For each of 17 films with (100) faces, the table gives electron affinity, minimum direct gap and ionisation energy. Values are results of PBE0@PBE calculations carried out with GPAW 26.7.0. Geometry relaxation had been carried out with PBE and was not repeated here.

| crystal | crystal structure | film | electron affinity (eV) | minimum direct gap (eV) | ionisation energy (eV) |
|---|---|---|---|---|---|
| Al3Ga2As2P3(100) | Imm2 | 4.0 Å | 3.10 | 3.425 | 6.52 |
| LaNbSi2O8(100) | I-4m2 | 7.0 Å | 3.57 | 5.272 | 8.71 |
| In5AsP4(100) | Imm2 | 8.5 Å | 3.60 | 2.286 | 5.88 |
| NaBiSeS(100) | Pmn2_1 | 6.3 Å | 2.82 | 2.682 | 5.37 |
| BaBrCl(100) | P4/nmm | 7.4 Å | 1.72 | 6.707 | 8.39 |
| MgZnF4(100) | Cmmm | 13.4 Å | 3.85 | 7.510 | 11.26 |
| BaLaGaO4(100) | I4mm | 4.0 Å | 1.14 | 4.749 | 5.85 |
| SiO2(100) | I4_1/amd | 5.3 Å | 2.09 | 6.789 | 8.70 |
| SiGe5(100) | I-4m2 | 6.1 Å, H-capped | 2.75 | 2.787 | 5.37 |
| AlGaWO6(100) | P-42_1m | 4.6 Å | 4.28 | 5.105 | 9.38 |
| Ga3As2P(100) | Imm2 | 8.0 Å | 3.34 | 2.686 | 5.85 |
| RuGeS(100) | Pmn2_1 | 7.4 Å | 4.43 | 0.450 | 4.87 |
| Si2CN4(100) | Aea2 | 5.5 Å | 2.00 | 5.798 | 7.68 |
| GaAlAs2(100) | C2 | 8.1 Å | 3.52 | 2.455 | 5.92 |
| Al2BN3(100) | Cmc2_1 | 13.4 Å | 1.43 | 4.729 | 6.16 |
| YNbO4(100) | P2_1 | 5.2 Å | 3.09 | 5.391 | 8.37 |
| SiGeN2O(100) | P2_1 | 14.5 Å | 3.02 | 5.243 | 8.14 |

Crystals with a higher ionisation energy tend to have a larger minimum direct gap as well, though not in every case. AlGaWO6(100) and Si2CN4(100) do not follow this tendency. AlGaWO6(100) has the higher ionisation energy (9.38 eV against 7.68 eV), but its minimum direct gap (5.105 eV) is smaller than that of Si2CN4(100) (5.798 eV). MgZnF4(100) has the largest minimum direct gap in this set (7.510 eV). The smallest value is that of RuGeS(100) (0.450 eV).